# Volume per atom and density, crystals that contain lead

Listed below are 11 crystals that contain lead. Their volume per atom and density were calculated in VASP 6.6.1 with TM.

| crystal | structure | volume per atom (Å³) | density (g/cm³) |
|---|---|---|---|
| VPb2O4 | I4/mmm | 13.57 | 9.3 |
| RePbF6 | R-3m | 13.66 | 7.7 |
| Cu2PbO2 | I4_1/amd | 14.62 | 8.3 |
| La4SnPb3O4 | I4mm | 23.51 | 8.0 |
| ZrTiPb2O6 | P4/mmm | 13.40 | 8.0 |
| La2SnPbO2 | P4mm | 23.31 | 7.5 |
| La4Sn3PbO4 | I4mm | 23.07 | 7.1 |
| Ge3PbTe4 | Pm-3m | 27.96 | 6.9 |
| ZnPbTe2 | P-4m2 | 35.99 | 6.1 |
| SiSnPb2Sb4 | I-4 | 27.00 | 8.1 |
| ZnPb3Te4 | P-43m | 41.48 | 6.0 |

Crystals with a larger volume per atom mostly have a lower density. An exception is SiSnPb2Sb4: its volume per atom is larger than that of RePbF6 (27.00 Å³ against 13.66 Å³), yet its density is higher (8.1 g/cm³ against 7.7 g/cm³).

Heavier atoms on average (131.0 u for SiSnPb2Sb4, 63.4 u for RePbF6) make SiSnPb2Sb4 the denser crystal, even with more volume per atom. The same holds for Cu2PbO2 against ZrTiPb2O6, where the volume per atom is larger for Cu2PbO2 (14.62 Å³ against 13.40 Å³) while the density is higher (8.3 g/cm³ against 8.0 g/cm³). Density is mean atomic mass over volume per atom. For Cu2PbO2 the mass is 73.3 u, for ZrTiPb2O6 only 64.9 u, so Cu2PbO2 is denser although each atom takes up more room.